## Worked example: the work function and density of states near the Fermi level of films with (010) faces

The following table gives calculated values for the work function and density of states near the Fermi level of 12 films with (010) faces. The calculations were carried out in VASP with r2SCAN+rVV10. These calculations start from crystal structures that had been relaxed with PBEsol.

| crystal | crystal structure | film | work function (eV) | DOS within 0.2 eV of the Fermi level (states/eV per atom) |
|---|---|---|---|---|
| TiGe2(010) | Fddd | 10.7 Å | 4.73 | 0.46 |
| NbWSi2Ge2(010) | Cm | 9.8 Å | 4.67 | 0.47 |
| Cu3Pt(010) | C2/m | 8.1 Å | 4.66 | 0.30 |
| VWSi4(010) | Cmmm | 7.8 Å | 4.46 | 0.60 |
| TiNi(010) | P2_1/m | 9.9 Å | 4.45 | 0.89 |
| TiAl5AgW2(010) | Fmm2 | 6.7 Å | 4.44 | 0.79 |
| Ni2SiGe(010) | Pmc2_1 | 11.3 Å | 4.43 | 0.46 |
| Ta2VC3(010) | C2/c | 9.3 Å | 4.25 | 0.38 |
| TiSi(010) | – | 8 Å, Ti at the surface | 3.64 | 0.73 |
| ScVB2(010) | P2_1/m | 7.6 Å | 3.63 | 0.66 |
| YPt(010) | Pnma | 4.5 Å | 3.54 | 0.56 |
| ZrTiN2(010) | Pmmn | 8.8 Å | 2.34 | 0.41 |

Of the crystals in the table, TiGe2(010) has the largest work function, 4.73 eV, and ZrTiN2(010) has the smallest, 2.34 eV. In this table, work function and density of states near the Fermi level show no clear relation to each other. It is useful to divide the table into two groups. For the 3 crystals that contain germanium, the mean work function is 4.61 eV. For the other crystals it is 3.93 eV.